Computed outward shift of the neighbours and maximum shift of a host atom of point defects in crystals that contain aluminium

For 12 point defects in crystals that contain aluminium, the outward shift of the neighbours and maximum shift of a host atom given below were calculated with EAM using LAMMPS.

```
crystal,crystal structure,defect,mean outward shift of neighbours (Å),max. shift of a host atom (Å)
AlCuAg,P3m1,"Ag-on-Cu antisite, cell of 27 atoms",0.03,0.038
Al5Co2,P6_3/mmc,"Co vacancy (12-fold site), cell of 27 atoms",0.02,0.352
AlCu,C2/m,"Cu vacancy (site 2 of 3), cell of 29 atoms",-0.04,0.244
AlAg,P4/mmm,"Ag-on-Al antisite (next to 12 Al), cell of 24 atoms",0.01,0.009
Al3Ni,Pmmm,"Ni-on-Al antisite (next to 10 Al and 2 Ni), cell of 32 atoms",-0.06,0.095
Al3Cu,P-3m1,"Al vacancy (next to 12 Al), cell of 35 atoms",-0.04,0.057
Al5Cu,Cmmm,"Cu vacancy, cell of 35 atoms",0.00,0.040
TiAl,WC type,"Ti vacancy, cell of 35 atoms",-0.02,0.033
Al5Ag2,R-3m,"Al vacancy (site 2 of 3), cell of 27 atoms",-0.05,0.112
AlCu3,Cu3Au type,"Al-on-Cu antisite (site 2 of 2), cell of 32 atoms",0.03,0.083
Al6Ag,C2/m,"Al-on-Ag antisite, cell of 28 atoms",-0.01,0.015
Al2Cu,Cmmm,"Al-on-Cu antisite, cell of 36 atoms",0.04,0.113
```

The Co vacancy in Al5Co2 has the largest maximum shift of a host atom in the table, 0.352 Å, and the Ag-on-Al antisite in AlAg the smallest, 0.009 Å. Knowing the outward shift of the neighbours of a crystal in this table says little about its maximum shift of a host atom.